For 11 point defects in crystals that contain vanadium, the substitution energy and density of states near the Fermi level were calculated with LDA in VASP 6.6.1. The results are given in the following table.

```json
[
  {"crystal": "TaNbVN3", "crystal structure": "P3m1", "defect": "O-doped, cell of 24 atoms", "substitution energy (eV)": -1.157, "DOS within 0.4 eV of the Fermi level (states/eV per atom)": 0.153},
  {"crystal": "TaVC2", "crystal structure": "R-3m", "defect": "Ti-doped, cell of 28 atoms", "substitution energy (eV)": -0.916, "DOS within 0.4 eV of the Fermi level (states/eV per atom)": 0.410},
  {"crystal": "ZrVC2", "crystal structure": "P4/mmm", "defect": "P-doped, cell of 32 atoms", "substitution energy (eV)": -0.278, "DOS within 0.4 eV of the Fermi level (states/eV per atom)": 0.417},
  {"crystal": "Ti3V2Si3", "crystal structure": "P6_3/mcm", "defect": "Mn-doped, cell of 32 atoms", "substitution energy (eV)": 0.228, "DOS within 0.4 eV of the Fermi level (states/eV per atom)": 0.702},
  {"crystal": "Nb2VWO8", "crystal structure": "P2/m", "defect": "F-doped, cell of 24 atoms", "substitution energy (eV)": 0.520, "DOS within 0.4 eV of the Fermi level (states/eV per atom)": 0.515},
  {"crystal": "Ti4VCrC4", "crystal structure": "C2/m", "defect": "B-doped, cell of 30 atoms", "substitution energy (eV)": 0.693, "DOS within 0.4 eV of the Fermi level (states/eV per atom)": 0.555},
  {"crystal": "V3Ir", "crystal structure": "Pm-3n", "defect": "Mn-doped, cell of 32 atoms", "substitution energy (eV)": 1.151, "DOS within 0.4 eV of the Fermi level (states/eV per atom)": 0.772},
  {"crystal": "VC", "crystal structure": "rock salt", "defect": "P-doped, cell of 32 atoms", "substitution energy (eV)": 1.256, "DOS within 0.4 eV of the Fermi level (states/eV per atom)": 0.495},
  {"crystal": "VO2", "crystal structure": "P4_2/mnm", "defect": "N-doped, cell of 24 atoms", "substitution energy (eV)": 3.210, "DOS within 0.4 eV of the Fermi level (states/eV per atom)": 0.692},
  {"crystal": "VMnO4", "crystal structure": "Cmmm", "defect": "Pt-doped, cell of 24 atoms", "substitution energy (eV)": 3.386, "DOS within 0.4 eV of the Fermi level (states/eV per atom)": 0.476},
  {"crystal": "Sc2VN3", "crystal structure": "P-3m1", "defect": "Cd-doped, cell of 24 atoms", "substitution energy (eV)": 5.225, "DOS within 0.4 eV of the Fermi level (states/eV per atom)": 0.317}
]
```

The values of density of states near the Fermi level do not follow those of substitution energy in any recognizable pattern here. Of the crystals in the table, Cd-doped Sc2VN3 has the highest substitution energy, at 5.225 eV, and O-doped TaNbVN3 has the lowest, at −1.157 eV.

The defects are neutral, and their energies refer to atoms exchanged with the pure elements.